**Electron affinity, surface energy, band gap and ionisation energy for a set of films with (100) faces**

Below are 16 films with (100) faces with their electron affinity, surface energy, band gap and ionisation energy. Each value was calculated in GPAW with r2SCAN.

```
crystal          crystal structure    film  electron affinity (eV)  surface energy (J/m²)  band gap (eV)  ionisation energy (eV)
ZnSiN2(100)                 Pna2_1   5.2 Å                    2.97                   1.89           2.64                     5.6
Sr2HfSnO6(100)                I4/m  11.4 Å                    3.06                   1.41           3.27                     6.3
GeO2(100)                   rutile  11.1 Å                    6.04                   1.23           2.75                     8.8
TiGeO4(100)                P-42_1m   9.1 Å                    5.72                   0.99           2.53                     8.2
HfTiO4(100)                  I-4m2   5.8 Å                    3.92                   0.95           2.99                     6.9
BaCdPF(100)                 P4/nmm  13.1 Å                    2.29                   0.73           1.40                     3.7
Cd2Sn3O8(100)                 C2/m  10.6 Å                    4.29                   0.60           2.26                     6.6
LiC(100)                      Immm   9.1 Å                    2.50                   0.56           3.74                     6.2
In3As2P(100)                  Imm2   4.3 Å                    3.49                   0.51           1.93                     5.4
CuBiSeO(100)                P4/nmm   3.9 Å                    3.31                   0.43           0.58                     3.9
Zn3TeSeS(100)                 Imm2   6.1 Å                    3.53                   0.41           1.97                     5.5
Zn3Se2S(100)                Cmc2_1  11.7 Å                    3.53                   0.39           2.65                     6.2
SnPbTeSe(100)               P4/nmm   6.6 Å                    3.97                   0.38           0.41                     4.4
SrBrF(100)                  P4/nmm   4.2 Å                    1.91                   0.29           5.47                     7.4
CdSb2(100)                  Pna2_1  22.7 Å                    3.56                   0.26           1.04                     4.6
SnPb2Te2Se(100)               Imm2   4.4 Å                    3.50                   0.20           1.05                     4.6
```

In most cases, the ionisation energy is higher where the band gap is larger. This is a tendency, not a rule. LiC(100) is an exception. Its band gap is larger than that of TiGeO4(100) (3.74 eV against 2.53 eV). Yet its ionisation energy is lower: 6.2 eV against 8.2 eV. The ionisation energy is highest for GeO2(100) and lowest for BaCdPF(100). The values are 8.8 eV and 3.7 eV. For the 6 crystals that contain oxygen, the ionisation energy averages 6.8 eV. For the remaining crystals it averages 5.4 eV.